**Crystals of space group P2/m that contain nitrogen: lattice parameter b, effective electron mass and lattice parameter a**

Calculations with PBEsol in VASP 6.6.1 gave the lattice parameter b, effective electron mass and lattice parameter a shown here. The set covers 14 crystals of space group P2/m that contain nitrogen.

| crystal | b (Å) | electron mass (mₑ) | a (Å) |
|---|---|---|---|
| Y2Sc2AlInN6 | 3.28 | 0.359 | 5.651 |
| YSc2GaN4 | 3.20 | 0.209 | 5.552 |
| YAl2InN4 | 3.14 | 0.306 | 5.343 |
| YAl2GaN4 | 3.09 | 0.266 | 5.227 |
| Sc4Ga3InN8 | 3.11 | 0.139 | 5.469 |
| LuSc2InN4 | 3.25 | 0.234 | 5.597 |
| Y2ScGaN4 | 3.26 | 0.201 | 5.681 |
| ScAl5In2N8 | 3.01 | 0.499 | 5.218 |
| Sc2AlGaN4 | 3.06 | 0.367 | 5.300 |
| Sc2AlIn3N6 | 3.19 | 0.148 | 5.532 |
| YSc2Al3N6 | 3.08 | 0.260 | 5.481 |
| YSc4InN6 | 3.24 | 0.241 | 5.573 |
| Li4ScNbN4 | 3.17 | 0.573 | 5.388 |
| YAl5N6 | 2.98 | 0.414 | 5.167 |

The lattice parameter a spans from 5.167 Å for YAl5N6 to 5.681 Å for Y2ScGaN4. A larger lattice parameter b usually goes with a larger lattice parameter a in this table. YAl2InN4 goes against this. Its lattice parameter b is larger than that of YSc2Al3N6 (3.14 Å against 3.08 Å). Yet its lattice parameter a is smaller (5.343 Å against 5.481 Å). Calculations of this kind do not show whether all of these crystals can be made. Some of them exist only on paper.